Here are the elastic constant C44 and refractive index for 15 crystals that contain phosphorus. All values were calculated with PBEsol, using VASP.

```
crystal,structure,C44 (GPa),long-wavelength refractive index
TiCoP,half-Heusler,119,4.256
AlGa2AsP2,I-4m2,60,3.255
AlBP2,R3m,61,3.160
Al5As4P,I-4m2,53,3.053
Al3InP4,P-43m,54,2.989
Al2AsP,I-42d,55,2.988
Al5InP6,P31m,34,2.959
Al5AsP4,I-4,58,2.927
Al6P5N,P31m,40,2.906
ZnAlPS,R3m,35,2.672
NaLi5P2,P3m1,22,2.631
Li4PH,I4_1/a,22,2.595
CsAg2PS4,I-42m,4,2.515
Na3PS4,I-43m,1,2.092
Rb2BaMgP2O8,P-3m1,27,1.733
```

Looking down the columns, the crystals with the higher elastic constant C44 usually also have the higher refractive index. This does not hold for Al5AsP4 and Al5As4P. Although Al5AsP4 has a higher elastic constant C44, 58 GPa against 53 GPa, its refractive index of 2.927 is lower than the 3.053 of Al5As4P. Al6P5N and Al5InP6 go against the tendency as well: Al6P5N has the higher elastic constant C44 (40 GPa against 34 GPa), yet its refractive index of 2.906 is lower than the 2.959 of Al5InP6.